This table gathers calculated values of volume per atom, shear modulus and longitudinal speed of sound for 14 crystals of space group Pm-3m that contain iodine. The calculations used PET-OMAD-S and were run in UPET.

| crystal | volume per atom (Å³) | shear modulus (GPa) | longitudinal speed of sound (km/s) |
|---|---|---|---|
| Rb4ICl3 | 39.213 | 7.4 | 2.80 |
| Rb4IF3 | 32.424 | 9.7 | 2.92 |
| CsNa3I4 | 41.233 | 6.3 | 2.43 |
| K4IF3 | 28.080 | 11.3 | 3.73 |
| Cs3KI4 | 53.122 | 4.1 | 2.00 |
| Li4I3Br | 24.341 | 15.5 | 3.23 |
| K4H3I | 31.759 | 9.5 | 3.87 |
| K4ICl3 | 34.252 | 8.5 | 3.42 |
| K3NaI4 | 40.686 | 6.1 | 2.54 |
| Rb4IBr3 | 42.421 | 6.5 | 2.51 |
| Li4I3Cl | 23.699 | 15.7 | 3.45 |
| Cs3RbI4 | 54.000 | 4.0 | 1.96 |
| Rb4I3F | 44.241 | 6.4 | 2.44 |
| RbLi3I4 | 33.978 | 8.9 | 2.81 |

As a general tendency, the shear modulus is lower in crystals whose volume per atom is larger. The trend does not hold for Rb4IBr3 and K3NaI4. Although Rb4IBr3 has the larger volume per atom (42.421 Å³ versus 40.686 Å³), its shear modulus of 6.5 GPa is higher than the 6.1 GPa of K3NaI4. In the series Rb4IF3 32.424 Å³, Rb4ICl3 39.213 Å³, Rb4IBr3 42.421 Å³, only one element changes, moving down its group, and the volume per atom increases every time.